## Computed values: band gaps of crystals that contain oxygen

Below you will find 10 crystals that contain oxygen. Their band gaps were calculated with HSE03, and VASP was the program used. For the geometry, the structures were taken as relaxed earlier with r2SCAN. Keep in mind that the mean atomic mass needs no calculation of this kind, since the formula already fixes it.

```
crystal,structure,band gap (eV),mean atomic mass (u)
ScZn4AlO7,P6_3/mmc,3.40,34.27
NaSbO3,P4/mbm,1.99,38.55
LaCrTeO6,P-31m,0.00,46.06
HfTiO4,Pmmm,3.11,48.39
LuMg2TaO6,P4/mmm,1.59,50.05
InCuW2O8,C2/c,1.35,56.17
BaLa2FeO6,R-3,2.52,56.70
Na2PbO2,C2/c,2.56,57.04
Ba2HfRuO6,P4/mmm,0.00,65.02
Ba2CuAg3O4,C2/m,2.78,72.58
```

Next, look at mean atomic mass against band gap. Here the values do not follow any clear pattern.